Calculations with HSEsol in VASP yield the minimum direct gaps of 13 crystals of four elements, which the table collects. Before these calculations, the structures were relaxed with rVV10. Only the mean atomic mass comes from the formula. It is not an outcome of the calculations.

| crystal | structure | mean atomic mass (u) | minimum direct gap (eV) |
|---|---|---|---|
| GaB2PN2 | Cm | 25.06 | 2.378 |
| CaAlSiH | P3m1 | 24.04 | 1.675 |
| SrAlSiH | P3m1 | 35.92 | 1.700 |
| W3MoSe2S6 | P3m1 | 83.15 | 1.374 |
| Mo4Te3Se4S | Pm | 92.88 | 1.199 |
| PtGeSe2S2 | P2/m | 81.63 | 0.772 |
| InB2PN2 | Cm | 32.57 | 2.257 |
| BaAlSiH | P3m1 | 48.35 | 1.622 |
| GeBi2Te2S2 | R3m | 115.70 | 1.282 |
| GaInSeS | P-6m2 | 73.89 | 1.105 |
| PbAs2Te2Se2 | R-3m | 110.03 | 0.489 |
| AlB2PN2 | Cm | 17.93 | 2.341 |
| GeBi2Sb2S7 | P3m1 | 79.88 | 0.920 |

A larger minimum direct gap is, for the most part, accompanied by a lower mean atomic mass. GeBi2Te2S2 and PtGeSe2S2 go against this tendency: GeBi2Te2S2 has the larger minimum direct gap of the two (1.282 eV against 0.772 eV), yet its mean atomic mass, 115.70 u, is higher than that of PtGeSe2S2, 81.63 u. Likewise, W3MoSe2S6 has the larger minimum direct gap when compared with GaInSeS (1.374 eV against 1.105 eV), but the mean atomic mass of W3MoSe2S6, 83.15 u, is higher than that of GaInSeS, 73.89 u. The series AlB2PN2 2.341 eV, GaB2PN2 2.378 eV, InB2PN2 2.257 eV replaces one element by the next one down its group, yet the minimum direct gap rises at some steps and falls at others.